### Crystals of space group P-4m2: volume per atom and density

Using the unnamed code with PBE, we computed the volume per atom and density of 11 crystals of space group P-4m2. The table summarizes the results. Unlike the other columns, the mean atomic mass follows directly from the formula.

```
crystal    volume per atom (Å³)  mean atomic mass (u)  density (g/cm³)
Si3O2                     13.96                    23              2.8
CuGe3Sb2I                 40.82                    93              3.8
Ga3InP4                   22.19                    56              4.2
Ga2AsP                    22.23                    61              4.6
AlInAs2                   26.31                    73              4.6
Cd4SeS3                   26.90                    78              4.8
AlGa5As6                  23.67                    69              4.8
AlIn5Sb6                  35.36                   111              5.2
Nb2SnSe                   29.04                    96              5.5
ZnCd3Te4                  34.48                   114              5.5
TlAgS2                    26.46                    94              5.9
```

In this set, the volume per atom is largest for CuGe3Sb2I (40.82 Å³) and smallest for Si3O2 (13.96 Å³). Broadly, a larger volume per atom goes with a higher mean atomic mass in this set. Despite a volume per atom of 40.82 Å³, larger than the 29.04 Å³ of Nb2SnSe, CuGe3Sb2I has a mean atomic mass of 93 u, which is lower than the 96 u of Nb2SnSe. Taken as a group, the 3 crystals that contain gallium have a mean volume per atom of 22.70 Å³, while the others have one of 29.17 Å³.